### Films that contain magnesium: computed density of states near the Fermi level and work function

Calculations with PBEsol in VASP 6.6.1 were carried out for 12 films that contain magnesium, and the resulting density of states near the Fermi level and work function are collected in the table.

| crystal | crystal structure | film | DOS within 0.2 eV of the Fermi level (states/eV per atom) | work function (eV) |
|---|---|---|---|---|
| Mg3NiC4(010) | Immm | 10.8 Å | 0.311 | 3.86 |
| MgZnCuO3(11-20) | P3m1 | 4.8 Å | 0.356 | 4.94 |
| MgNi2P(100) | Pnma | 6.4 Å | 0.380 | 3.59 |
| LiMgPtSn(110) | F-43m | 6.8 Å | 0.393 | 4.03 |
| BaMg2Pb2(100) | P4/nmm | 9.9 Å | 0.393 | 3.51 |
| MgCuS2(100) | C2/m | 10.0 Å | 0.471 | 5.26 |
| MgGeAsP(11-20) | R3m | 6.0 Å | 0.537 | 5.01 |
| MgIn2(010) | C2/m | 6.5 Å | 0.564 | 4.03 |
| BaMg2(10-10) | P6_3/mmc | 11.4 Å | 0.974 | 2.47 |
| MgSc2V2Cd(100) | Cmmm | 5.7 Å | 1.118 | 3.32 |
| Mg3Sc(111) | Cu3Au type | 5.2 Å | 1.329 | 3.80 |
| MgZr3(111) | Cu3Au type | 7.7 Å | 1.643 | 4.13 |

The smallest work function is obtained for BaMg2(10-10) (2.47 eV) and the largest work function for MgCuS2(100) (5.26 eV). No clear relation between density of states near the Fermi level and work function is seen in this table.